For 16 crystals of two elements, the density of states near the Fermi level and Fermi velocity shown below come from calculations with WC, run in FLEUR MaX-R8.1. The structures themselves come from an earlier relaxation with LDA.

| crystal | structure | DOS within 0.2 eV of the Fermi level (states/eV per atom) | mean Fermi velocity (×10⁵ m/s) |
|---|---|---|---|
| WN | WC type | 0.5 | 7.48 |
| InPd3 | Cu3Au type | 0.8 | 3.65 |
| TiCu | P4/nmm | 0.6 | 3.94 |
| SiGe | NiAs type | 0.4 | 10.98 |
| AlCu | CsCl type | 0.3 | 8.92 |
| MoP | WC type | 0.4 | 6.40 |
| MgAg3 | I4/mmm | 0.3 | 12.79 |
| CdAg3 | I4/mmm | 0.3 | 13.99 |
| VRu | CsCl type | 1.5 | 3.26 |
| MnFe2 | CdI2 type | 1.6 | 3.06 |
| CoSi2 | fluorite | 0.3 | 7.61 |
| Ru2N | R-3m | 1.0 | 4.71 |
| NiSi2 | fluorite | 0.3 | 6.52 |
| RuSi2 | fluorite | 0.7 | 5.78 |
| AlAg | WC type | 0.2 | 9.84 |
| CaAg3 | I4/mmm | 0.4 | 7.79 |

By and large, the higher the density of states near the Fermi level, the lower the Fermi velocity. SiGe and CoSi2 go against this tendency. SiGe has the higher density of states near the Fermi level (0.4 states/eV per atom against 0.3 states/eV per atom), yet its Fermi velocity is higher than that of CoSi2: 10.98 ×10⁵ m/s compared with 7.61 ×10⁵ m/s. For density of states near the Fermi level, the 3 crystals that contain ruthenium average 1.1 states/eV per atom, against 0.5 states/eV per atom for the others. Looking at density of states near the Fermi level alone, MnFe2 leads with 1.6 states/eV per atom, and AlAg trails with 0.2 states/eV per atom.